### Computed density, Fermi velocity, mean nearest-neighbour distance and maximum zone-centre phonon frequency without LO shift of elemental crystals

Using GPAW with PBE, I obtained density, Fermi velocity, mean nearest-neighbour distance and maximum zone-centre phonon frequency without LO shift for 15 elemental crystals. These are listed in the table.

```
crystal  structure  density (g/cm³)  mean Fermi velocity (×10⁵ m/s)  mean nearest-neighbour distance (Å)  max. phonon at Γ, no LO shift (cm⁻¹)
K              hcp             0.90                             7.9                                4.657                                  74.2
Sr             hcp             2.62                             2.7                                4.252                                  90.3
In        P6_3/mmc             7.03                            11.1                                3.372                                 108.8
Sn        I4_1/amd             7.00                            12.5                                3.065                                 122.5
Cd          P6/mmm             8.02                            12.8                                2.996                                 108.9
Re             hcp            20.70                             5.3                                2.754                                 114.6
Ir             hcp            22.00                             5.2                                2.733                                 195.8
Rh        P6_3/mmc            12.06                             3.9                                2.716                                 234.9
Ge        I4_1/amd             6.27                            13.2                                2.692                                 163.0
Os             hcp            22.24                             7.7                                2.689                                 214.2
Zn          P6/mmm             6.99                            12.9                                2.620                                 184.3
Cu        P6_3/mmc             8.73                             9.8                                2.569                                 237.5
Ga            Cmce             5.64                             7.5                                2.545                                 222.2
Si        I4_1/amd             3.03                            12.6                                2.507                                 327.2
Mn             hcp             8.47                             3.0                                2.473                                 142.7
```

I find the highest maximum zone-centre phonon frequency without LO shift for Si (327.2 cm⁻¹) and the lowest for K (74.2 cm⁻¹). The maximum zone-centre phonon frequency without LO shift and the mean nearest-neighbour distance tend to move in opposite directions: a higher maximum zone-centre phonon frequency without LO shift usually comes with a smaller mean nearest-neighbour distance. Rh and Mn are an exception. Rh has the higher maximum zone-centre phonon frequency without LO shift (234.9 cm⁻¹ against 142.7 cm⁻¹). Yet its mean nearest-neighbour distance is larger, at 2.716 Å against 2.473 Å.